Below are electron affinity and minimum direct gap for 12 films that contain zinc. All numbers come from PBE+D3 calculations run in SIESTA.

| crystal | crystal structure | film | electron affinity (eV) | minimum direct gap (eV) |
|---|---|---|---|---|
| ZnHg2Te3(010) | Imm2 | 20.6 Å | 4.30 | 0.62 |
| Mg2Zn3Te5(010) | R3m | 8.7 Å | 3.25 | 2.30 |
| Zn3Te2S(10-10) | – | 11 Å, S at the surface | 3.72 | 1.63 |
| ZnSe(110) | zinc blende | 11.9 Å | 3.98 | 1.86 |
| ZnTe(10-10) | wurtzite | 11.3 Å | 3.35 | 1.87 |
| MgZnSe2(11-20) | R3m | 4.1 Å | 3.10 | 2.94 |
| Zn3Te2Se(10-10) | – | 11 Å, Se at the surface | 3.60 | 1.79 |
| MgZnTe2(11-20) | P3m1 | 6.6 Å | 2.91 | 2.57 |
| NaZnP(100) | P4/nmm | 10.0 Å | 2.92 | 0.67 |
| ZnCdTeSe(11-20) | R3m | 6.4 Å | 3.78 | 1.64 |
| ZnSnO3(100) | C2/m | 6.3 Å | 5.66 | 0.51 |
| ZnO(10-10) | wurtzite | 8.4 Å | 4.68 | 1.24 |

The minimum direct gap ranges from 0.51 eV for ZnSnO3(100) to 2.94 eV for MgZnSe2(11-20). In general, the electron affinity falls as the minimum direct gap rises, with a few departures. ZnSe(110) and NaZnP(100) go against this: ZnSe(110) has the larger minimum direct gap (1.86 eV against 0.67 eV), yet its electron affinity is larger, 3.98 eV against 2.92 eV. Splitting the table, the 3 crystals that contain magnesium give a mean minimum direct gap of 2.60 eV, and the remaining ones 1.31 eV.